# Point defects in crystals that contain antimony: gap between filled and empty levels and defect formation energy

The 16 point defects in crystals that contain antimony in the table below are compared by their gap between filled and empty levels and defect formation energy, which were computed with GPAW at the r2SCAN level.

```
crystal     crystal structure                                                       defect  gap between filled and empty levels (eV)  defect formation energy (eV)
SnBiSbS4                    –                   Bi-on-Sb antisite, sheet, cell of 28 atoms                                     0.898                          -0.5
AlInSbP                  Pmm2                          Al-on-In antisite, cell of 32 atoms                                     0.628                          -0.3
Al4SbAs2P                  Pm                           As-on-P antisite, cell of 32 atoms                                     1.308                           0.1
GaAlSb2                  P3m1                            He interstitial, cell of 37 atoms                                     0.542                           0.4
InBi2SbTe6                  –  Te vacancy (next to 2 Bi and 1 In), sheet, cell of 19 atoms                                     0.464                           1.4
BiSbTe3                     –                          Sb vacancy, sheet, cell of 19 atoms                                     0.000                           1.6
SbTeCl                      –                          Sb vacancy, sheet, cell of 35 atoms                                     0.281                           1.7
In6Sb5As                 P3m1            Sb-on-In antisite (site 6 of 6), cell of 36 atoms                                     0.000                           1.7
YNiSb            half-Heusler                            Ne interstitial, cell of 25 atoms                                     0.344                           2.0
Ga3Sb2As                I-4m2           Sb-on-Ga antisite (next to 4 Sb), cell of 30 atoms                                     0.070                           2.3
Mg6SbAs3                   Cm                   Mg vacancy (site 6 of 6), cell of 29 atoms                                     0.000                           2.4
AlGa2Sb3                 P3m1                                 Al vacancy, cell of 23 atoms                                     0.000                           2.6
CoSb3                    Im-3                                 Sb vacancy, cell of 31 atoms                                     0.000                           3.0
GaSb              zinc blende                            Ar interstitial, cell of 33 atoms                                     0.442                           3.3
Ga6SbAs5                   Cm                   As vacancy (site 5 of 5), cell of 23 atoms                                     0.000                           3.3
Al4SbP3                    Cm                            Al interstitial, cell of 33 atoms                                     0.000                           3.5
```

- The 3 crystals that contain phosphorus have a mean gap between filled and empty levels of 0.645 eV, compared with 0.234 eV for the rest.
- The defect formation energy and the gap between filled and empty levels appear to be inversely linked, since a higher defect formation energy generally comes with a smaller gap between filled and empty levels in this set.
- One exception can be seen when comparing the Ar interstitial in GaSb with the Sb vacancy in BiSbTe3. Although the Ar interstitial in GaSb has the higher defect formation energy (3.3 eV against 1.6 eV), its gap between filled and empty levels of 0.442 eV is larger than that of the Sb vacancy in BiSbTe3, which is 0.000 eV.

The defects are taken to be neutral, and their energies are given for atoms exchanged with the pure elements.